### Degree of spin polarisation near the Fermi level, density of states near the Fermi level, formation energy and net spin moment per atom across crystals that contain iron

The numbers in this table are calculated, not measured: degree of spin polarisation near the Fermi level, density of states near the Fermi level, formation energy and net spin moment per atom for 15 crystals that contain iron, from PBEsol runs in VASP 6.6.1.

| crystal | structure | degree of spin polarisation (%) | DOS within 0.2 eV of the Fermi level (states/eV per atom) | formation energy (eV/atom) | net moment per atom (μB) |
|---|---|---|---|---|---|
| Sr2FeSeO6 | Fm-3m | 34.2 | 0.1 | -1.894 | 0.4 |
| SrFe2O3 | Cmmm | 64.9 | 0.8 | -1.624 | 0.9 |
| TaFeGe2O6 | P4/mmm | 74.6 | 0.4 | -1.569 | 0.2 |
| FeNiBi2O6 | R3 | 96.9 | 0.5 | -1.181 | 0.4 |
| MnFeMo4B4 | P4/m | 15.8 | 0.5 | -0.507 | 0.4 |
| FeCoNi3Pt3 | P-4m2 | 68.7 | 1.2 | -0.098 | 1.0 |
| Fe3Co2Pt3 | P-4m2 | 46.0 | 0.9 | -0.092 | 1.6 |
| Fe2Co3Pt3 | R-3m | 67.0 | 1.0 | 0.001 | 1.5 |
| Fe5Ni3 | C2 | 29.8 | 0.8 | 0.021 | 1.8 |
| Fe5Co2Ni2Pt | P4/mmm | 72.7 | 1.1 | 0.022 | 1.9 |
| FeCo4 | C2/m | 64.5 | 1.0 | 0.030 | 1.8 |
| FeCo2Pd | P2_1/m | 71.0 | 1.1 | 0.083 | 1.6 |
| Fe4C | Pm-3m | 73.4 | 1.0 | 0.093 | 1.6 |
| Fe2Co3Cu3 | P4mm | 56.2 | 0.8 | 0.094 | 1.2 |
| RbFe2Bi2 | I4/mmm | 11.0 | 0.5 | 0.099 | 0.9 |

The net spin moment per atom of Fe5Co2Ni2Pt is largest in the table at 1.9 μB, while that of TaFeGe2O6 is smallest at 0.2 μB. Net spin moment per atom and density of states near the Fermi level tend to go up together here: where the net spin moment per atom is larger, the density of states near the Fermi level is mostly higher as well.

Not every pair follows it. For Fe5Ni3 the net spin moment per atom is 1.8 μB and for FeCoNi3Pt3 it is 1.0 μB, but the density of states near the Fermi level of Fe5Ni3 (0.8 states/eV per atom) is lower than that of FeCoNi3Pt3 (1.2 states/eV per atom). If we group the 4 crystals that contain oxygen on their own, their net spin moment per atom averages 0.5 μB. The others average 1.4 μB.